A table of volume per atom and minimum direct gap for crystals of three elements

For 11 crystals of three elements, the volume per atom and minimum direct gap were computed with mBEEF. The program used was VASP 6.6.1. The table summarises the results. The mean atomic mass is included for comparison. It is fixed by the formula and is not a computed result.

```
crystal	mean atomic mass (u)	volume per atom (Å³)	minimum direct gap (eV)
TiSiO4 (I-4m2)	23.32	9.98	2.9
YAgO2 (R-3m)	57.19	16.67	3.6
TiSiO4 (F-43m)	23.32	20.16	4.9
GaAlAs2 (P-4m2)	61.64	22.73	1.6
Al2GaAs3 (I-4m2)	58.08	22.89	1.8
ZrSiO4 (F-43m)	30.55	23.05	5.2
MgZnSe2 (P-4m2)	61.91	24.77	2.7
Al2GaSb3 (I-4m2)	81.49	29.36	1.1
HgPbSe2 (P-4m2)	141.43	34.68	1.0
Mg2Cd3Te5 (I-4m2)	102.38	34.72	1.8
CaAl2Te4 (P-42m)	86.35	37.64	2.0
```

When we compare mean atomic mass and volume per atom, we find that the two tend to rise together: a higher mean atomic mass mostly goes with a larger volume per atom. Not every crystal fits this picture. For GaAlAs2 the mean atomic mass is 61.64 u, which is higher than the 30.55 u of ZrSiO4, but for ZrSiO4 the volume per atom is 23.05 Å³, and that of GaAlAs2, 22.73 Å³, is smaller. Another exception is found when HgPbSe2 is compared with CaAl2Te4. The mean atomic mass of HgPbSe2 is higher, at 141.43 u compared with 86.35 u for CaAl2Te4, but its volume per atom of 34.68 Å³ is smaller than the value of 37.64 Å³ for CaAl2Te4. Of the crystals in the table, 4 contain oxygen. Their mean volume per atom is 17.46 Å³, whereas the remaining crystals have a mean of 29.54 Å³.